**Crystals of space group Imm2: formation energy and mean nearest-neighbour distance**

Here we list 9 crystals of space group Imm2 together with their formation energy and mean nearest-neighbour distance. The values are results of LDA calculations that we run in GPAW. The formula gives the mean atomic mass, so no calculation enters it.

```
crystal     formation energy (eV/atom)  mean atomic mass (u)  mean nearest-neighbour distance (Å)
SiGe2SnO8                        −2.23                    35                               1.8380
TiGe3O8                          −2.15                    33                               1.7990
AlCuPt                           −0.61                    95                               2.5861
AlGa2As2P                        −0.40                    58                               2.3860
AlNiCu                           −0.37                    50                               2.4558
Cd3HgTe3S                        −0.35                   119                               2.6214
Ga2InAs3                         −0.27                    80                               2.4612
GeBi2Te3Se                       −0.09                   136                               2.8104
Si4GeSn5                          0.11                    78                               2.5201
```

The table shows a tendency for mean nearest-neighbour distance and mean atomic mass to rise together. One departure is seen for AlNiCu, whose mean nearest-neighbour distance of 2.4558 Å is larger than the 2.3860 Å of AlGa2As2P, while its mean atomic mass of 50 u is lower than the 58 u of AlGa2As2P. The mean nearest-neighbour distance ranges from 1.7990 Å for TiGe3O8 to 2.8104 Å for GeBi2Te3Se. The calculations do not establish that each crystal can be made, and a few of them exist only on paper.